**Films with (110) faces, calculated ionisation energy, electron affinity and minimum direct gap**

Below are ionisation energy, electron affinity and minimum direct gap of 18 films with (110) faces, all computed with LDA in SIESTA 5.4.2. The structures used here were relaxed with PBE in advance.

| crystal | crystal structure | film | ionisation energy (eV) | electron affinity (eV) | minimum direct gap (eV) |
|---|---|---|---|---|---|
| CuBS2(110) | I-42d | 5.3 Å | 5.8 | 4.6 | 1.246 |
| GaN(110) | zinc blende | 6.4 Å | 6.0 | 4.5 | 1.729 |
| In2Ge2O7(110) | C2/m | 10.6 Å | 7.6 | 6.3 | 1.443 |
| MgSiN2(110) | I-42d | 4.9 Å | 5.1 | 3.2 | 2.195 |
| GaCuSe2(110) | I-42d | 4.0 Å | 5.9 | 4.0 | 1.913 |
| SnTe(110) | rock salt | 13.6 Å | 4.7 | 4.2 | 0.457 |
| SiC(110) | zinc blende | 15.5 Å, H-capped | 5.2 | 3.5 | 1.656 |
| ScAsO4(110) | I4_1/amd | 9.7 Å | 8.0 | 5.1 | 2.941 |
| GeSe2(110) | I-42d | 6.4 Å | 5.9 | 4.5 | 1.438 |
| Sc3InN4(110) | P4/mmm | 9.1 Å | 4.1 | 3.1 | 0.984 |
| Sc2InN3(110) | I4/mmm | 9.2 Å | 4.3 | 3.3 | 1.010 |
| Na2LiGaAs2(110) | Cmce | 4.6 Å | 3.8 | 3.1 | 1.028 |
| SiGe2Sn(110) | I-42d | 8.3 Å, H-capped | 4.7 | 3.7 | 1.239 |
| Mg7Zn2O9(110) | – | 14 Å, Zn at the surface | 5.5 | 4.3 | 1.252 |
| Sc4AlN5(110) | I4/mmm | 6.7 Å | 3.7 | 3.3 | 0.422 |
| GaSb(110) | zinc blende | 4.4 Å | 4.9 | 4.0 | 1.348 |
| AlAs(110) | zinc blende | 18.2 Å | 5.4 | 4.5 | 1.513 |
| Si(110) | Ia-3 | 11.8 Å, H-capped | 4.5 | 4.3 | 0.162 |

The 3 entries that contain oxygen average 5.2 eV in electron affinity, against 3.9 eV for all other entries. By and large, the crystals with the higher ionisation energy are also those with the larger electron affinity. SiC(110) and Si(110) break the pattern. The ionisation energy of SiC(110) is higher (5.2 eV against 4.5 eV), but its electron affinity is smaller (3.5 eV against 4.3 eV).